Change in volume per atom, substitution energy and distance to the site's neighbours calculated for point defects in crystals that contain selenium

Listed below are 14 point defects in crystals that contain selenium together with their change in volume per atom, substitution energy and distance to the site's neighbours. These quantities were computed at the MACE-MPA-0 level, and MACE was used for all calculations.

```json
[
  {"crystal": "PdSe2", "crystal structure": "Pa-3", "defect": "Co-doped, cell of 24 atoms", "change in volume (%)": -2.96, "substitution energy (eV)": 0.2, "mean distance to neighbours (Å)": 2.4199},
  {"crystal": "MgZnSe2", "crystal structure": "P-4m2", "defect": "Ga-doped, cell of 32 atoms", "change in volume (%)": -1.15, "substitution energy (eV)": 1.7, "mean distance to neighbours (Å)": 2.4955},
  {"crystal": "Sc2Ge3Te3Se3", "crystal structure": "C2/m", "defect": "S-doped, cell of 33 atoms", "change in volume (%)": -0.75, "substitution energy (eV)": 0.0, "mean distance to neighbours (Å)": 2.7885},
  {"crystal": "ZnSe", "crystal structure": "zinc blende", "defect": "Al-doped, cell of 32 atoms", "change in volume (%)": -0.48, "substitution energy (eV)": 0.2, "mean distance to neighbours (Å)": 2.4392},
  {"crystal": "ZnCu2GeSe4", "crystal structure": "I-42m", "defect": "Ga-doped, cell of 32 atoms", "change in volume (%)": -0.05, "substitution energy (eV)": -0.9, "mean distance to neighbours (Å)": 2.4532},
  {"crystal": "Ga2CuAgSe4", "crystal structure": "I-4", "defect": "Pd-doped, cell of 32 atoms", "change in volume (%)": 0.51, "substitution energy (eV)": 0.5, "mean distance to neighbours (Å)": 2.5259},
  {"crystal": "MgZn5Se3S3", "crystal structure": "P3m1", "defect": "In-doped, cell of 36 atoms", "change in volume (%)": 1.20, "substitution energy (eV)": 0.8, "mean distance to neighbours (Å)": 2.5854},
  {"crystal": "ZrSeS", "crystal structure": "Imma", "defect": "Te-doped, cell of 24 atoms", "change in volume (%)": 1.23, "substitution energy (eV)": 0.7, "mean distance to neighbours (Å)": 2.9529},
  {"crystal": "Mg3SeS2", "crystal structure": "C2/m", "defect": "As-doped, +2% biaxial strain in the (11-20) plane, cell of 24 atoms", "change in volume (%)": 1.27, "substitution energy (eV)": 2.1, "mean distance to neighbours (Å)": 2.6528},
  {"crystal": "Ti3SeS2", "crystal structure": "P-6m2", "defect": "Hf-doped, cell of 24 atoms", "change in volume (%)": 1.37, "substitution energy (eV)": 0.1, "mean distance to neighbours (Å)": 2.5967},
  {"crystal": "BaCu2Se2", "crystal structure": "I4/mmm", "defect": "Br-doped, cell of 25 atoms", "change in volume (%)": 2.23, "substitution energy (eV)": -0.1, "mean distance to neighbours (Å)": 3.1139},
  {"crystal": "PtSnSe4", "crystal structure": "Imma", "defect": "In-doped, cell of 24 atoms", "change in volume (%)": 2.62, "substitution energy (eV)": -0.1, "mean distance to neighbours (Å)": 2.8012},
  {"crystal": "KNaLi2Se2", "crystal structure": "P4mm", "defect": "Br-doped, cell of 24 atoms", "change in volume (%)": 2.71, "substitution energy (eV)": 0.0, "mean distance to neighbours (Å)": 2.7577},
  {"crystal": "Cu3AsSe4", "crystal structure": "I-42m", "defect": "Hg-doped, cell of 32 atoms", "change in volume (%)": 3.05, "substitution energy (eV)": 0.3, "mean distance to neighbours (Å)": 2.6747}
]
```

Among the crystals considered, Br-doped BaCu2Se2 has the largest distance to the site's neighbours, at 3.1139 Å, while the smallest distance to the site's neighbours, 2.4199 Å, is obtained for Co-doped PdSe2. A larger change in volume per atom is generally accompanied by a larger distance to the site's neighbours, although the trend is not strict.

This tendency does not hold for In-doped MgZn5Se3S3 and S-doped Sc2Ge3Te3Se3. Although In-doped MgZn5Se3S3 has the larger change in volume per atom of the two (1.20 % against -0.75 %), its distance to the site's neighbours, 2.5854 Å, is smaller than that of S-doped Sc2Ge3Te3Se3, 2.7885 Å. A further exception is found for Hg-doped Cu3AsSe4 and Te-doped ZrSeS. Although the change in volume per atom of Hg-doped Cu3AsSe4 is larger (3.05 % against 1.23 %), its distance to the site's neighbours is smaller (2.6747 Å against 2.9529 Å). Averaged over the 4 crystals that contain zinc, the distance to the site's neighbours is 2.4933 Å. For the rest of the table, the average is 2.7284 Å. Only neutral defects are treated here. Their energies are referenced to the pure elements, with which atoms are exchanged.